Using CP2K with LDA, we computed the maximum atomic spin moment and gap between filled and empty levels of 12 point defects in crystals that contain boron. The results are listed in the table. For the geometry, structures that had previously been relaxed with r2SCAN were used.

| crystal | crystal structure | defect | max. spin moment of an atom (μB) | gap between filled and empty levels (eV) |
|---|---|---|---|---|
| Ni20Sn3B6 | Fm-3m | Ni vacancy (14-fold site), cell of 28 atoms | 0.00 | 0.000 |
| BP | – | O-doped, sheet, cell of 32 atoms | 0.12 | 0.000 |
| GaBN2 | P3m1 | Pb-doped, cell of 48 atoms | 0.38 | 0.151 |
| Al2B3N5 | R3m | Pb-doped, cell of 40 atoms | 0.38 | 0.100 |
| Na3BN2 | P2_1/c | B interstitial, cell of 25 atoms | 0.41 | 0.274 |
| Al5BN6 | R3 | Ge-doped, cell of 48 atoms | 0.45 | 0.308 |
| BN | – | 6.25% Si, sheet | 0.76 | 1.365 |
| AlBO3 | R-3c | Ni-doped, cell of 40 atoms | 0.77 | 0.000 |
| B2PN | R3m | P vacancy, cell of 51 atoms | 0.81 | 0.620 |
| InBO3 | R-3c | N-doped, cell of 40 atoms | 0.88 | 0.914 |
| GaBO3 | R-3c | B vacancy, cell of 39 atoms | 0.88 | 0.232 |
| Al3BN4 | Cmc2_1 | Fe-doped, cell of 48 atoms | 3.79 | 0.758 |

When the crystals were compared, those with a larger gap between filled and empty levels mostly also had a larger maximum atomic spin moment. The trend was broken by BN with 6.25% Si and the B vacancy in GaBO3: although the gap between filled and empty levels of BN with 6.25% Si (1.365 eV) was larger than that of the B vacancy in GaBO3 (0.232 eV), its maximum atomic spin moment (0.76 μB) was smaller than that of the B vacancy in GaBO3 (0.88 μB).